Crystals of space group Pmn2_1 that contain phosphorus compared by volume per atom, lattice parameter c and lattice parameter b

For this exercise we calculated the volume per atom, lattice parameter c and lattice parameter b of 8 crystals of space group Pmn2_1 that contain phosphorus with PBEsol, using SIESTA, and collected the results in the table.

```
crystal	volume per atom (Å³)	c (Å)	b (Å)
Cu3PS4	17.0	6.020	6.28
Li3PS4	19.5	6.158	6.57
GaAlP2	20.6	6.365	6.69
Ag3PS4	20.6	6.328	6.93
Au3PS4	20.7	6.569	6.80
Ga2AsP	21.8	5.583	7.90
GaInP2	23.1	6.591	6.99
Ga2InSbAsP	25.8	5.905	8.32
```

Sorting the crystals by lattice parameter c does not bring any order into the lattice parameter b. Along Cu3PS4 6.020 Å, Ag3PS4 6.328 Å, Au3PS4 6.569 Å, where a single element is replaced by the next one down its group, the lattice parameter c increases steadily. Of the crystals in the table, GaInP2 has the largest lattice parameter c, 6.591 Å, and Ga2AsP has the smallest, 5.583 Å.